### Computed work function, surface energy and density of states near the Fermi level for films that contain nitrogen

The table below lists the work function, surface energy and density of states near the Fermi level of 9 films that contain nitrogen, calculated with PBE in VASP.

| crystal | crystal structure | film | work function (eV) | surface energy (J/m²) | DOS within 0.2 eV of the Fermi level (states/eV per atom) |
|---|---|---|---|---|---|
| Ti3WCN(010) | Imm2 | 8.6 Å | 3.7 | 2.0 | 0.80 |
| Ti2Mo2CN(100) | Imm2 | 8.4 Å | 3.7 | 2.0 | 0.76 |
| RuWN(100) | P4/nmm | 4.2 Å | 4.6 | 2.1 | 0.70 |
| VMnN2(11-20) | R-3m | 7.2 Å | 4.1 | 1.5 | 0.70 |
| VWN2(10-10) | P-3m1 | 7.3 Å | 4.5 | 2.2 | 0.66 |
| Nb2CN(11-20) | R-3m | 6.3 Å | 3.8 | 2.6 | 0.57 |
| Ti4CN3(11-20) | R-3m | 6.0 Å | 3.5 | 2.9 | 0.54 |
| TiNb2MoN4(11-20) | P-6m2 | 4.4 Å | 3.6 | 2.4 | 0.52 |
| Ti2CrN3(10-10) | P-3m1 | 5.2 Å | 3.7 | 2.4 | 0.45 |

The density of states near the Fermi level ranges from 0.45 states/eV per atom for Ti2CrN3(10-10) up to 0.80 states/eV per atom for Ti3WCN(010). In most cases a crystal with a higher density of states near the Fermi level than another has a lower surface energy. Ti2CrN3(10-10) and Ti4CN3(11-20) break the rule: Ti4CN3(11-20) has a higher density of states near the Fermi level (0.54 states/eV per atom against 0.45 states/eV per atom) and still a higher surface energy (2.9 J/m² against 2.4 J/m²). Averaged over the 3 crystals that contain tungsten, the density of states near the Fermi level is 0.72 states/eV per atom. The remaining crystals average 0.59 states/eV per atom.